Point defects in crystals that contain gallium and their outward shift of the neighbours, defect formation energy and maximum shift of a host atom

The following table gathers calculated outward shift of the neighbours, defect formation energy and maximum shift of a host atom for 17 point defects in crystals that contain gallium. The calculations were performed in UPET 0.3.1 at the PET-OMat-S+D3(BJ) level.

```
crystal      crystal structure                                                                        defect  mean outward shift of neighbours (Å)  defect formation energy (eV)  max. shift of a host atom (Å)
GaInCu2O4                 Pmma                                                  Ga vacancy, cell of 31 atoms                                  0.20                           6.7                            0.2
Al3Ga3AsP5                P3m1                                    Ga vacancy (site 3 of 3), cell of 35 atoms                                 −0.20                           4.2                            0.5
CsGaS2                    C2/c                                                  Cs vacancy, cell of 31 atoms                                  0.02                           3.4                            0.3
GaAlP2                     R3m                           P vacancy (next to 1 Al and 3 Ga), cell of 31 atoms                                 −0.15                           3.4                            0.3
Ga2TeSe                 P6_3mc                                                  Se vacancy, cell of 31 atoms                                 −0.14                           3.0                            0.4
Al3Ga2As2P3                 Cm                             As-on-Al antisite (next to 4 P), cell of 30 atoms                                  0.13                           2.6                            0.1
Ga2TeS                   P-6m2  Ga-on-S antisite, +1.5% biaxial strain in the (0001) plane, cell of 32 atoms                                  0.04                           2.5                            0.2
GaIn3TeSe3                P3m1                                    In vacancy (site 1 of 3), cell of 31 atoms                                 −0.77                           2.2                            1.3
GaInTe2                  P-6m2                            Ga-on-Te antisite (next to 3 In), cell of 32 atoms                                 −0.32                           2.1                            0.3
AlGa5As6                    R3                             As-on-Ga antisite (site 1 of 3), cell of 24 atoms                                  0.13                           2.0                            0.1
AlGa3Sb4                  Pmm2                                    Ga vacancy (site 1 of 2), cell of 31 atoms                                 −0.39                           1.9                            0.4
GaSBr                     Pmmn                                                  Br vacancy, cell of 23 atoms                                  0.24                           1.9                            0.2
GaTlSeS                   P3m1                                   Se vacancy (next to 3 Tl), cell of 31 atoms                                 −0.21                           1.0                            1.0
GaInN2                    P3m1                                           In-on-Ga antisite, cell of 36 atoms                                  0.16                           0.9                            0.2
GaTlGe2Te2                 R3m                                   Te vacancy (next to 3 Tl), cell of 23 atoms                                 −0.25                           0.7                            1.1
Ga3InTe4                  P3m1                             In-on-Ga antisite (site 2 of 3), cell of 32 atoms                                  0.13                           0.1                            0.2
GaInS3                     R32                                           In-on-Ga antisite, cell of 30 atoms                                  0.11                          −0.1                            0.1
```

At 0.24 Å, the outward shift of the neighbours of the Br vacancy in GaSBr is the largest in the table, whereas that of the In vacancy in GaIn3TeSe3, at −0.77 Å, is the smallest. There is a general tendency for the maximum shift of a host atom to be smaller in those crystals whose outward shift of the neighbours is larger. Compare the Ga vacancy in GaInCu2O4 with the In-on-Ga antisite in GaInS3. With 0.20 Å against 0.11 Å, the Ga vacancy in GaInCu2O4 has a larger outward shift of the neighbours, yet its maximum shift of a host atom of 0.2 Å is larger than the 0.1 Å of the In-on-Ga antisite in GaInS3.

All defects considered are neutral. Their energies are taken with respect to exchange of atoms with the pure elements.